**Maximum shift of a host atom and outward shift of the neighbours for a set of point defects in crystals that contain tin**

For this report I calculated the maximum shift of a host atom and outward shift of the neighbours of 17 point defects in crystals that contain tin, using PBEsol in GPAW, and the results are gathered in the table below.

```
crystal      crystal structure                                                      defect  max. shift of a host atom (Å)  mean outward shift of neighbours (Å)
Si5Ge6Sn                  Pmm2                  Si vacancy (site 1 of 3), cell of 23 atoms                            0.8                                -0.346
SnPbSe2                 P4/mmm        Se vacancy (next to 2 Pb and 4 Sn), cell of 31 atoms                            0.2                                -0.092
Si5Ge4Sn3C4               P3m1                  Ge vacancy (site 4 of 4), cell of 47 atoms                            0.4                                -0.362
Ge5Sn3                     R3m                  Sn vacancy (site 1 of 3), cell of 31 atoms                            0.6                                -0.486
Si5Ge3Sn2                   Cm                 Sn vacancy (next to 4 Ge), cell of 29 atoms                            0.7                                -0.472
Si7Sn2C                     Cm                  Sn vacancy (site 2 of 2), cell of 29 atoms                            1.3                                -0.624
Ba2ZrSnO6               P4/mmm                  O vacancy (next to 2 Sn), cell of 29 atoms                            0.2                                -0.091
GeSn2Te2Se                P3m1          Sn-on-Te antisite (next to 6 Sn), cell of 24 atoms                            0.1                                -0.111
SnPbSeS                    R3m                          Pb-on-S antisite, cell of 28 atoms                            0.1                                 0.120
FeRu2Sn                Heusler                         Sn-on-Ru antisite, cell of 32 atoms                            0.1                                 0.102
Hf2Sn2SeS7                  Cm            Se-on-S antisite (site 1 of 5), cell of 24 atoms                            0.2                                -0.004
SnGeSiC                 Pmn2_1                         Sn-on-Ge antisite, cell of 32 atoms                            0.1                                 0.114
Si2Ge5Sn                  P3m1        Ge vacancy (next to 3 Si and 1 Sn), cell of 31 atoms                            2.2                                -0.540
SnPb2Se3                  P2/m                  Se vacancy (site 2 of 4), cell of 23 atoms                            0.2                                -0.099
SnSeS                        –  Sn vacancy (next to 2 S and 4 Se), sheet, cell of 26 atoms                            1.1                                -0.097
SiGe2Sn                   Pmm2                                Si vacancy, cell of 31 atoms                            0.5                                -0.339
SiGe3Sn2                  P3m1                  Sn vacancy (site 1 of 4), cell of 35 atoms                            0.6                                -0.608
```

The outward shift of the neighbours ranges from -0.624 Å for the Sn vacancy in Si7Sn2C up to 0.120 Å for the Pb-on-S antisite in SnPbSeS. In most cases a larger maximum shift of a host atom goes with a smaller outward shift of the neighbours.

The Sn vacancy in SnSeS goes against this. Its maximum shift of a host atom is larger than that of the Ge vacancy in Si5Ge4Sn3C4 (1.1 Å against 0.4 Å), yet its outward shift of the neighbours is larger (-0.097 Å against -0.362 Å). Taking the 8 crystals that contain silicon on their own gives a mean outward shift of the neighbours of -0.397 Å, while the rest of the table averages -0.084 Å.